We start from a table of 8 crystals that contain oxygen. The columns give the net spin moments per atom, which were obtained from WC calculations run in FLEUR MaX-R8.1. A relaxation with LDA provided the crystal structures for these calculations. The mean atomic mass listed here follows from the formula and does not depend on the calculations.

| crystal | structure | net moment per atom (μB) | mean atomic mass (u) |
|---|---|---|---|
| LaGdO3 | P3m1 | 1.400 | 69 |
| La2MnRuO6 | Fm-3m | 0.391 | 53 |
| GdScO3 | P3m1 | 1.400 | 50 |
| BaFeO3 | cubic perovskite | 0.701 | 48 |
| La2TiMnO6 | Fm-3m | 0.101 | 48 |
| CrPdO2 | C2/m | 0.000 | 48 |
| MnZn6O8 | Fm-3m | 0.200 | 38 |
| FeO | I-4m2 | 0.000 | 36 |

Comparing the columns, crystals with a larger net spin moment per atom mostly have a higher mean atomic mass as well. Compare MnZn6O8 and CrPdO2. MnZn6O8 has the larger net spin moment per atom, 0.200 μB against 0.000 μB. But its mean atomic mass, 38 u, is lower than the 48 u of CrPdO2.